Computed electron affinity, ionisation energy and minimum direct gap of selected films that contain lead

The electron affinity, ionisation energy and minimum direct gap of 8 films that contain lead are given in the table below. None of these values is measured: each was calculated with TPSS in VASP. All structures had first been relaxed with PBEsol, and these relaxed structures were then used for the calculations.

\begin{tabular}{lrrrrr}
\hline
crystal & crystal structure & film & electron affinity (eV) & ionisation energy (eV) & minimum direct gap (eV) \\
\hline
Pb2SeS(110) & P4/mmm & 6.0 Å & 2.88 & 4.32 & 1.4 \\
PbS(001) & rock salt & 8.9 Å & 3.36 & 4.35 & 1.0 \\
SnPbSeS(11-20) & R3m & 8.4 Å & 3.42 & 4.43 & 1.1 \\
PbTe(001) & rock salt & 9.7 Å & 3.57 & 4.46 & 0.9 \\
CaPbTe2(11-20) & R-3m & 9.0 Å & 3.13 & 4.67 & 1.8 \\
Pb3SeS2(10-10) & P-3m1 & 14.6 Å & 3.90 & 4.70 & 0.8 \\
BaSn2PbS4(010) & – & 12 Å, Pb at the surface & 3.01 & 4.89 & 1.9 \\
BaSnPbO4(001) & – & 13 Å, Pb at the surface & 2.67 & 5.10 & 2.9 \\
\hline
\end{tabular}

On the whole, crystals with a larger minimum direct gap have a smaller electron affinity, although the pattern is not perfect. SnPbSeS(11-20) and PbS(001) are a case where the tendency fails, since SnPbSeS(11-20) has the larger minimum direct gap (1.1 eV compared with 1.0 eV) but an electron affinity that is larger (3.42 eV compared with 3.36 eV). The minimum direct gap is largest for BaSnPbO4(001), at 2.9 eV, and smallest for Pb3SeS2(10-10), at 0.8 eV. The mean minimum direct gap is 2.0 eV for the 3 crystals that contain tin and 1.2 eV for all the others.